# Calculated band gap, mean nearest-neighbour distance and effective electron mass of crystals that contain selenium

The table below lists the band gap, mean nearest-neighbour distance and effective electron mass of 8 crystals that contain selenium, as I calculated them with PBEsol in VASP.

| crystal | band gap (eV) | mean nearest-neighbour distance (Å) | electron mass (mₑ) |
|---|---|---|---|
| Mg4Te2SeS (R3m) | 1.486 | 2.5956 | 0.203 |
| Mg6Te2SeS3 (P3m1) | 1.364 | 2.5194 | 0.226 |
| AlGaAg2Se2S2 (P-4) | 1.046 | 2.3795 | 0.129 |
| Mg2ZnCd4Se7 (R3m) | 0.847 | 2.5663 | 0.095 |
| Zn2Cd4SeS5 (P3m1) | 0.637 | 2.4401 | 0.110 |
| Zn2Cd2Te3Se (R3m) | 0.503 | 2.6069 | 0.063 |
| CsMgAgSe2 (P-4m2) | 0.446 | 2.8824 | 0.119 |
| Zn5CdTe5Se (P3m1) | 0.409 | 2.6016 | 0.087 |

The effective electron mass tends to grow with the band gap, with some exceptions. The tendency does not hold for Mg2ZnCd4Se7 and CsMgAgSe2. The band gap of Mg2ZnCd4Se7 is larger (0.847 eV against 0.446 eV), but its effective electron mass (0.095 mₑ) is smaller than that of CsMgAgSe2 (0.119 mₑ). No crystal here has a band gap above that of Mg4Te2SeS (1.486 eV) or below that of Zn5CdTe5Se (0.409 eV). I expect the band gaps from PBEsol to be smaller than measured ones, as is usual for this method.